## Crystals that contain titanium and their volume per atom and Poisson's ratio

Calculations with PET-OMat-S, carried out in UPET, yielded the volume per atom and Poisson's ratio of the 15 crystals that contain titanium shown in the table.

```
crystal,structure,volume per atom (Å³),Poisson's ratio
HfTiTa2Si8,P2,14.940,0.2195
TiNbCN,P4/mmm,10.612,0.2505
Zr5TiN6,Pmmm,11.760,0.2689
NaTiBrN,R3m,16.624,0.2741
Hf2Ti5IrSi8,Pm,15.328,0.2772
TiSi4GeN8,I-4,10.576,0.2794
TiTaAl2,Pmmm,16.482,0.2904
TiTaCrN3,P-3m1,9.708,0.2971
HfTiMo2Si4,C2/m,15.536,0.3109
TiNbSi2,Pmm2,15.466,0.3145
Ti3Co,P4/mmm,15.027,0.3233
Ti4CoIr3Sb4,P-43m,19.041,0.3304
TiTaO4,Pnc2,11.370,0.3334
TiNbC,P3m1,13.758,0.3431
TiMnRh2,Heusler,14.484,0.3899
```

The volume per atom shows no clear dependence on the Poisson's ratio among these crystals. Nearly equal Poisson's ratio (0.2689 for Zr5TiN6, 0.2741 for NaTiBrN) does not imply similar volume per atom here, as the values of 11.760 Å³ and 16.624 Å³ show.